Summary of work function and mean nearest-neighbour distance for films that contain oxygen

Below are 7 films that contain oxygen. Their work function and mean nearest-neighbour distance were calculated using r2SCAN+D3(BJ)-ATM as implemented in the unnamed code.

| crystal | crystal structure | film | work function (eV) | mean nearest-neighbour distance (Å) |
|---|---|---|---|---|
| VO2(110) | P4_2/mnm | 9.6 Å | 5.72 | 1.84 |
| TiIrO4(100) | Cmmm | 9.5 Å | 5.99 | 1.92 |
| IrO2(110) | Pa-3 | 6.9 Å | 5.32 | 1.93 |
| Ti4O5(100) | I4/m | 6.6 Å | 2.18 | 1.97 |
| LaTiO3(100) | Pnma | 5.6 Å | 2.57 | 2.01 |
| Na2LiRh3O6(010) | C2/m | 4.7 Å | 3.65 | 2.06 |
| Ba6NO3F2(010) | C2/m | 5.9 Å | 2.20 | 2.58 |

TiIrO4(100) has the largest work function in the table (5.99 eV), and Ti4O5(100) the smallest work function (2.18 eV). The work function generally runs against the mean nearest-neighbour distance: where one is larger, the other is usually smaller. The tendency does not hold for Na2LiRh3O6(010) against Ti4O5(100): the mean nearest-neighbour distance is larger for Na2LiRh3O6(010) (2.06 Å against 1.97 Å), whereas its work function is larger (3.65 eV against 2.18 eV).